**Worked example: electron affinity, ionisation energy and minimum direct gap of films with (11-20) faces**

The table below lists the electron affinity, ionisation energy and minimum direct gap of 8 films with (11-20) faces, all calculated with WC in GPAW. Keep in mind that the geometries come from a PBEsol relaxation carried out beforehand.

| crystal | crystal structure | film | electron affinity (eV) | ionisation energy (eV) | minimum direct gap (eV) |
|---|---|---|---|---|---|
| BaCaS2(11-20) | R-3m | 8.5 Å | 2.09 | 4.153 | 2.203 |
| BaPbH6(11-20) | R-3m | 3.6 Å | 3.45 | 4.393 | 1.664 |
| MgZnSe2(11-20) | R3m | 8.2 Å | 3.75 | 6.013 | 2.268 |
| InTlS2(11-20) | R-3m | 5.8 Å | 3.95 | 4.733 | 0.784 |
| Cd2AsCl(11-20) | P3m1 | 6.6 Å | 4.31 | 5.307 | 0.995 |
| Al2GaP3(11-20) | P3m1 | 7.7 Å | 4.40 | 5.654 | 1.459 |
| AlP(11-20) | wurtzite | 5.8 Å | 4.54 | 5.787 | 1.490 |
| AlBPN(11-20) | R3m | 4.7 Å | 4.72 | 5.152 | 0.429 |

In most cases, the crystal with the larger electron affinity has the smaller minimum direct gap. Compare AlP(11-20) with InTlS2(11-20). Although AlP(11-20) has the larger electron affinity of the two (4.54 eV against 3.95 eV), its minimum direct gap of 1.490 eV is larger than the 0.784 eV of InTlS2(11-20). The minimum direct gap ranges from 0.429 eV for AlBPN(11-20) to 2.268 eV for MgZnSe2(11-20).